# Crystals of two elements: effective hole mass and volume per atom

For 11 crystals of two elements, the table gives the effective hole mass and volume per atom as calculated with PBEsol+D3(BJ) using GPAW 26.7.0. No calculation is needed for the mean atomic mass, which the formula fixes.

| crystal | structure | mean atomic mass (u) | hole mass (mₑ) | volume per atom (Å³) |
|---|---|---|---|---|
| MgO | rock salt | 20.2 | 0.85 | 9.13 |
| NaF | rock salt | 21.0 | 2.30 | 11.92 |
| ClF3 | Cmc2_1 | 23.1 | 3.58 | 15.05 |
| AlP | zinc blende | 29.0 | 0.35 | 20.06 |
| Al2S3 | R3 | 30.0 | 1.27 | 20.13 |
| CaCl2 | Pnnm | 37.0 | 1.15 | 25.98 |
| Cu2O | Pn-3m | 47.7 | 0.32 | 12.45 |
| GaP | zinc blende | 50.3 | 0.21 | 20.12 |
| AlSb | wurtzite | 74.4 | 0.23 | 28.21 |
| ZnTe | zinc blende | 96.5 | 0.19 | 26.81 |
| CaI2 | Pnnm | 98.0 | 0.61 | 37.65 |

At 3.58 mₑ, the effective hole mass of ClF3 is the largest in the table. That of ZnTe, at 0.19 mₑ, is the smallest. Crystals with a higher mean atomic mass tend to have a smaller effective hole mass, though not in every case. CaI2 runs against this: its mean atomic mass is higher than that of GaP (98.0 u against 50.3 u), yet its effective hole mass is larger (0.61 mₑ against 0.21 mₑ).